Table of density and band gap for crystals of space group R-3m that contain nitrogen

This table collects the calculated density and band gap of 12 crystals of space group R-3m that contain nitrogen. All values come from revPBE calculations carried out in SIESTA.

| crystal | density (g/cm³) | band gap (eV) |
|---|---|---|
| ZrWN2 | 11.162 | 0.000 |
| Zr5HfN8 | 6.397 | 0.662 |
| ZrTiN2 | 6.270 | 0.000 |
| ScInN2 | 6.207 | 1.799 |
| YGaN2 | 6.194 | 1.532 |
| ZrGeN2 | 5.940 | 0.192 |
| GaAlN2 | 5.567 | 1.991 |
| ScGaN2 | 5.444 | 1.519 |
| Sc3InN4 | 5.232 | 0.727 |
| Ba2N | 4.577 | 0.000 |
| ScAlN2 | 4.095 | 0.836 |
| Ca2N | 2.148 | 0.000 |

- Going down the group, the band gap increases steadily: ScAlN2 0.836 eV, ScGaN2 1.519 eV, ScInN2 1.799 eV.
- There is no evident connection here between density and band gap.
- The density of ZrTiN2, 6.270 g/cm³, is close to that of ScInN2, 6.207 g/cm³. Their band gaps, however, are 0.000 eV and 1.799 eV.
- Averaged over the 3 crystals that contain gallium, the band gap is 1.681 eV. For the others the mean is 0.468 eV.

With revPBE, calculated band gaps tend to fall below the measured values. Calculations with revPBE typically overestimate volumes by a small amount, leading to densities that are slightly too low.